Computed change in volume per atom, distance to the site's neighbours and maximum atomic spin moment: point defects in crystals that contain oxygen

This table holds calculated change in volume per atom, distance to the site's neighbours and maximum atomic spin moment of 15 point defects in crystals that contain oxygen. Method: PBE, program: VASP 6.6.1.

\begin{tabular}{lrrrrr}
\hline
crystal & crystal structure & defect & change in volume (\%) & mean distance to neighbours (Å) & max. spin moment of an atom (μB) \\
\hline
ZrMnO3 & R3c & Ga-doped, cell of 40 atoms & -0.5 & 2.077 & 4.34 \\
Ba2SrTi3O9 & P3m1 & Fe-doped, cell of 30 atoms & -0.3 & 1.869 & 3.16 \\
NaCrO2 & C2/m & Cd-doped, cell of 32 atoms & 2.5 & 2.412 & 2.87 \\
Sr2MnFeO6 & Fm-3m & Cu-doped, cell of 40 atoms & 0.2 & 2.010 & 2.85 \\
Al2O3 & R-3c & Zr-doped, cell of 40 atoms & 3.5 & 2.143 & 0.69 \\
LiBiO3 & R-3c & 8.33\% N & 0.9 & 2.156 & 0.65 \\
LiTaO3 & R-3 & 25\% W & -0.8 & 2.002 & 0.65 \\
MgZn3Cd2O6 & R3 & Cu-doped, cell of 24 atoms & -2.8 & 2.003 & 0.59 \\
MgZnO2 & Cm & 5.56\% N & 0.6 & 2.034 & 0.49 \\
Ta2O5 & Cmmm & 10\% P & -0.2 & 2.050 & 0.37 \\
ScAlO3 & R32 & 8.33\% F & 1.8 & 2.091 & 0.37 \\
Si3GeO8 & P-4 & B-doped, cell of 24 atoms & -5.3 & 1.471 & 0.37 \\
Ba2SnO4 & I4/mmm & Ga-doped, cell of 35 atoms & -1.1 & 2.057 & 0.13 \\
CaSc2SnO6 & R3 & Zn-doped, cell of 40 atoms & -0.4 & 2.166 & 0.11 \\
ScGaO3 & R3c & Cd-doped, cell of 40 atoms & 3.2 & 2.289 & 0.09 \\
\hline
\end{tabular}

The change in volume per atom is largest for Zr-doped Al2O3, at 3.5 %, and smallest for B-doped Si3GeO8, at -5.3 %. Where the change in volume per atom is larger, the distance to the site's neighbours is usually larger too. An exception: Fe-doped Ba2SrTi3O9 has a larger change in volume per atom than Ga-doped Ba2SnO4 (-0.3 % against -1.1 %), while its distance to the site's neighbours is smaller (1.869 Å against 2.057 Å). Cu-doped Sr2MnFeO6 and Ga-doped ZrMnO3 likewise go against the tendency. The change in volume per atom of Cu-doped Sr2MnFeO6 is larger (0.2 % against -0.5 %), and still its distance to the site's neighbours is smaller (2.010 Å against 2.077 Å).